**Computed layer spacing, mean nearest-neighbour distance and density of states near the Fermi level of selected sheets that contain germanium**

This brief collects calculated values of layer spacing, mean nearest-neighbour distance and density of states near the Fermi level for 8 sheets that contain germanium. All calculations were done with PBE+D3(BJ) in VASP 6.6.1.

| crystal | form | layer spacing (Å) | mean nearest-neighbour distance (Å) | DOS within 0.2 eV of the Fermi level (states/eV per atom) |
|---|---|---|---|---|
| Tl2GePbTe2 | 2 layers | 12.27 | 2.8257 | 0.13 |
| Al2GePbI2 | parallel, I over Pb | 12.02 | 2.8278 | 0.34 |
| CdGe2SnTe2 | 2 layers | 12.00 | 2.6967 | 0.35 |
| ZnSiGe2Te2 | 2 layers | 10.96 | 2.5014 | 0.28 |
| VGeBC | 4 layers | 7.28 | 1.9547 | 0.53 |
| VRhGe2Te6 | 2 layers | 6.52 | 2.5942 | 0.47 |
| GeSe2 | 3 layers | 5.96 | 2.5724 | 0.27 |
| GeSeS | 3 layers | 5.85 | 2.4795 | 0.12 |

The highest density of states near the Fermi level in the table belongs to VGeBC, at 0.53 states/eV per atom, and the lowest to GeSeS, at 0.12 states/eV per atom. In this table, the density of states near the Fermi level and the layer spacing show no clear relation to each other.